Calculations with MACE-MPA-0+D3(BJ) in MACE 0.3.16 yield the formation energy and mean nearest-neighbour distance of 11 crystals that contain beryllium, which the table collects.

| crystal | structure | formation energy (eV/atom) | mean nearest-neighbour distance (Å) |
|---|---|---|---|
| Mg3Be2O5 | Imm2 | −2.7530 | 1.766 |
| Na2Be2O3 | P2_1/c | −2.3065 | 1.805 |
| BeS | wurtzite | −1.1353 | 2.098 |
| BeS | P-3m1 | −1.0253 | 2.085 |
| Mg3Zn2Be3S8 | C2/m | −0.9571 | 2.243 |
| BeS | NiAs type | −0.6544 | 2.287 |
| BeCd2HgSe4 | Pmm2 | −0.4895 | 2.435 |
| Be4CdTe4S | Imm2 | −0.4064 | 2.352 |
| Zn3BeCd4Te8 | Pm | −0.3256 | 2.649 |
| BeCdTeSe | P3m1 | −0.2712 | 2.459 |
| BeCd2HgTe4 | Pmm2 | −0.2365 | 2.640 |

Crystals with a higher formation energy tend to have a larger mean nearest-neighbour distance as well, though not without exception. BeS (P-3m1) and BeS (wurtzite) go against this tendency: BeS (P-3m1) has the higher formation energy of the two (−1.0253 eV/atom against −1.1353 eV/atom), yet its mean nearest-neighbour distance, 2.085 Å, is smaller than that of BeS (wurtzite), 2.098 Å. The largest mean nearest-neighbour distance in the table belongs to Zn3BeCd4Te8, the smallest mean nearest-neighbour distance to Mg3Be2O5.